Crystals that contain potassium and their calculated maximum atomic spin moments

The table below lists the maximum atomic spin moments of 9 crystals that contain potassium, which we calculate with r2SCAN in VASP 6.6.1. Before these calculations, the crystal structures are relaxed with PBE+U. The mean atomic mass in the table is not a result of the calculations but follows from the formula.

```
crystal	structure	max. spin moment of an atom (μB)	mean atomic mass (u)
KV3AlO8	Cm	1.17	27
KVCoO4	Pnma	2.63	30
RbKMnO2	C2/c	4.29	42
KLi7Fe2O6	C2/m	3.50	18
Cs3K3MnO4	P6_3mc	4.37	58
KCoGeO4	Pna2_1	2.99	34
K2V2Sb2O7	P-3m1	1.74	41
Cs2KMn2O4	Cmcm	3.50	53
KMnAg2O3	Pnma	3.79	51
```

Where the mean atomic mass is higher, the maximum atomic spin moment is mostly larger too. Compared with KLi7Fe2O6, K2V2Sb2O7 has a higher mean atomic mass, 41 u against 18 u, but a maximum atomic spin moment that is smaller, 1.74 μB against 3.50 μB.